With HSE06 in VASP 6.6.1, we calculate the maximum gap near the Fermi level and maximum atomic spin moment of 7 arsenic-doped crystals and list them below. The calculations start from crystal structures that PBEsol has already relaxed.

```
crystal	crystal structure	defect	max. gap near the Fermi level (eV)	max. spin moment of an atom (μB)
MgTe	Imm2	As-doped, +0.5% biaxial strain in the (110) plane, cell of 32 atoms	2.454	0.257
MgCd2S3	P3m1	As-doped, cell of 24 atoms	1.721	0.351
GaTe	–	As-doped, sheet, cell of 36 atoms	1.560	0.205
In2SeS	–	As-doped, sheet, cell of 32 atoms	1.424	0.278
ZrSiC2	P3m1	As-doped, cell of 48 atoms	1.187	0.063
CdSe	wurtzite	As-doped, cell of 36 atoms	1.031	0.214
SnS2	Fd-3m	As-doped, cell of 24 atoms	0.336	0.292
```

The maximum gap near the Fermi level is largest for As-doped MgTe and smallest for As-doped SnS2: 2.454 eV against 0.336 eV. In this table, the maximum gap near the Fermi level and the maximum atomic spin moment show no clear relation.